# Volume per atom and formation energy, computed for crystals of space group R3m

Calculations with SevenNet-l3i5 in SevenNet gave the volume per atom and formation energy of 11 crystals of space group R3m shown in the table. The mean atomic mass is not a calculated result. It follows from the chemical formula.

```
crystal     volume per atom (Å³)  formation energy (eV/atom)  mean atomic mass (u)
Si12SnPbC2                 19.47                       0.285                  42.9
SiPbC2                     14.07                       0.838                  64.8
Al3GaSb3As                 28.42                      -0.222                  73.9
SiGePbC                    18.64                       0.289                  80.0
AlIn3Sb2P2                 29.56                      -0.149                  84.6
Sb3As5                     26.13                      -0.002                  92.5
NiCu2Pt                    12.98                       0.032                  95.2
SiSn3                      31.76                       0.119                  96.1
Mg2Cd3Te5                  35.70                      -0.636                 102.4
CdSnTeSe                   28.10                      -0.363                 109.4
MgPbTeSe                   28.37                      -0.717                 109.5
```

The largest value of formation energy belongs to SiPbC2 (0.838 eV/atom), the smallest to MgPbTeSe (-0.717 eV/atom). Formation energy and mean atomic mass tend to move in opposite directions across the table. SiSn3 departs from the tendency relative to Al3GaSb3As: formation energy 0.119 eV/atom against -0.222 eV/atom, mean atomic mass 96.1 u against 73.9 u. Its mean atomic mass is thus higher although its formation energy is higher. With formation energy values of 0.285 eV/atom and 0.289 eV/atom, Si12SnPbC2 and SiGePbC are close in formation energy. Their mean atomic mass differs clearly: 42.9 u against 80.0 u. For the 3 entries that contain tellurium, the mean formation energy is -0.572 eV/atom. It is 0.149 eV/atom for all other entries.